### Calculated effective hole mass, refractive index and minimum optical phonon frequency of crystals of three elements

The table below lists the effective hole mass, refractive index and minimum optical phonon frequency of 10 crystals of three elements, calculated with PBEsol in Quantum ESPRESSO 7.5.

| crystal | structure | hole mass (mₑ) | long-wavelength refractive index | min. optical phonon at Γ (cm⁻¹) |
|---|---|---|---|---|
| AlBO3 | R-3c | 1.3 | 1.805 | 313.18 |
| SiGe3O8 | P2/m | 1.3 | 2.043 | 163.36 |
| LiAlO2 | P4_12_12 | 2.5 | 1.669 | 119.72 |
| YClO | P4/nmm | 0.9 | 2.103 | 98.81 |
| NbVO5 | Cm | 2.1 | 2.385 | 76.58 |
| MgCdS2 | P3m1 | 0.5 | 2.251 | 60.54 |
| Hf2SN2 | P6_3/mmc | 0.4 | 2.946 | 53.44 |
| GaInS2 | Pmn2_1 | 0.4 | 3.162 | 48.73 |
| Cs2TeBr6 | Fm-3m | 1.5 | 2.056 | 26.58 |
| LiTeH | Pmc2_1 | 0.6 | 2.087 | 22.26 |

In most cases, the crystal with the higher refractive index has the smaller effective hole mass. Compare NbVO5 and LiTeH: NbVO5 has a higher refractive index, 2.385 against 2.087, and still its effective hole mass of 2.1 mₑ is larger than the 0.6 mₑ of LiTeH. The 3 crystals that contain sulfur have a mean refractive index of 2.786, the others one of 2.021.